## Films that contain platinum: work function and density of states near the Fermi level

Using PBE in CP2K, the work function and density of states near the Fermi level were calculated for 7 films that contain platinum, and these values make up the table below. The geometries were not relaxed as part of these calculations, but had been relaxed beforehand with PBEsol.

```
crystal       crystal structure                     film  work function (eV)  DOS within 0.2 eV of the Fermi level (states/eV per atom)
PtSnTe4(100)               C2/m                   21.9 Å               4.409                                                        0.4
CuPtO2(110)                Pmna                    6.6 Å               5.077                                                        0.7
PtRh(110)                P4/mmm                    9.6 Å               5.447                                                        1.9
FePt(110)                     –  11 Å, Fe at the surface               4.739                                                        0.9
Pt3Ge(010)                 C2/m                    3.9 Å               5.199                                                        0.8
LaPtGe(110)              I4_1md                    7.5 Å               3.481                                                        0.7
AlPt3(101)               I4/mcm                    6.7 Å               5.197                                                        0.8
```

The two ends of the range of density of states near the Fermi level are PtRh(110), with the highest density of states near the Fermi level of 1.9 states/eV per atom, and PtSnTe4(100), with the lowest density of states near the Fermi level of 0.4 states/eV per atom. Crystals with a higher density of states near the Fermi level tend to have a larger work function as well, although this is a general tendency and not a strict rule. When FePt(110) and Pt3Ge(010) are compared, the tendency is reversed: FePt(110) has the higher density of states near the Fermi level, 0.9 states/eV per atom against 0.8 states/eV per atom, yet its work function is smaller, 4.739 eV against 5.199 eV.